I ran PBE+D3(BJ) calculations in CP2K for 16 crystals of space group P-3m1, and the table gives their density and mean nearest-neighbour distance. The mean atomic mass in the table is not a result of the calculations. It follows from the formula of each crystal.

| crystal | density (g/cm³) | mean atomic mass (u) | mean nearest-neighbour distance (Å) |
|---|---|---|---|
| BiTe | 8.202 | 168.3 | 3.12 |
| BaCd2Sb2 | 6.273 | 121.1 | 3.02 |
| CaMg2Bi2 | 5.682 | 101.3 | 3.00 |
| CaCd2Sb2 | 5.995 | 101.7 | 2.95 |
| Ca2AsF | 3.091 | 43.5 | 2.84 |
| Mg3TeSe2 | 4.445 | 59.7 | 2.79 |
| CaZn2Sb2 | 5.510 | 82.9 | 2.79 |
| BaMg2P2 | 3.322 | 49.6 | 2.75 |
| CaCd2P2 | 4.947 | 65.4 | 2.69 |
| LaAl2Ga2 | 4.928 | 66.5 | 2.67 |
| Al3Ag2 | 5.610 | 59.3 | 2.58 |
| Ga2TeSe | 5.190 | 86.5 | 2.52 |
| CdAu2GeO4 | 9.876 | 80.4 | 2.20 |
| AlGaIn2O4 | 6.493 | 48.8 | 2.06 |
| MgB2H8 | 0.901 | 4.9 | 1.27 |
| ZnH2O2 | 4.013 | 19.9 | 1.21 |

Crystals with a larger mean nearest-neighbour distance mostly have a higher mean atomic mass as well. An exception to this is Ca2AsF. Its mean nearest-neighbour distance (2.84 Å) is larger than that of Ga2TeSe (2.52 Å), yet its mean atomic mass (43.5 u) is lower than the 86.5 u of Ga2TeSe. At the top of the mean nearest-neighbour distance range is BiTe with 3.12 Å, and at the bottom is ZnH2O2 with 1.21 Å.